**Calculated electron affinity and minimum direct gap of films that contain bromine**

Calculations with PBEsol, carried out in VASP, provide the electron affinity and minimum direct gap of the 10 films that contain bromine listed below.

| crystal | crystal structure | film | electron affinity (eV) | minimum direct gap (eV) |
|---|---|---|---|---|
| TlSbPBr(11-20) | R3m | 7.9 Å | 3.163 | 1.185 |
| MgInBr3(001) | Pnma | 15.1 Å | 3.847 | 2.090 |
| Hg2PBr(11-20) | R3m | 4.3 Å | 3.919 | 2.245 |
| Na3LiAgBr2Cl3(100) | Imm2 | 7.9 Å | 3.131 | 2.586 |
| Cd2H2BrClO2(11-20) | P3m1 | 5.5 Å | 4.233 | 2.644 |
| TlBr(110) | rock salt | 9.3 Å | 2.759 | 2.690 |
| Cs3I2Br(100) | Cmmm | 6.3 Å | 1.460 | 3.428 |
| CsSrBr3(100) | Pnma | 16.8 Å | 2.526 | 4.117 |
| Mg3H2Br2Cl2(100) | – | 7 Å, Br at the surface | 3.053 | 4.249 |
| Li5BrCl4(010) | Immm | 5.1 Å | 1.410 | 4.901 |

The electron affinity tends to decrease as the minimum direct gap increases. Crystals whose minimum direct gap is larger mostly show a smaller electron affinity. The tendency is not followed by Cd2H2BrClO2(11-20) and TlSbPBr(11-20). Here Cd2H2BrClO2(11-20) has the larger minimum direct gap, 2.644 eV compared with 1.185 eV, while its electron affinity of 4.233 eV is larger than the value of 3.163 eV for TlSbPBr(11-20). The largest minimum direct gap in the table belongs to Li5BrCl4(010) (4.901 eV). The smallest belongs to TlSbPBr(11-20) (1.185 eV).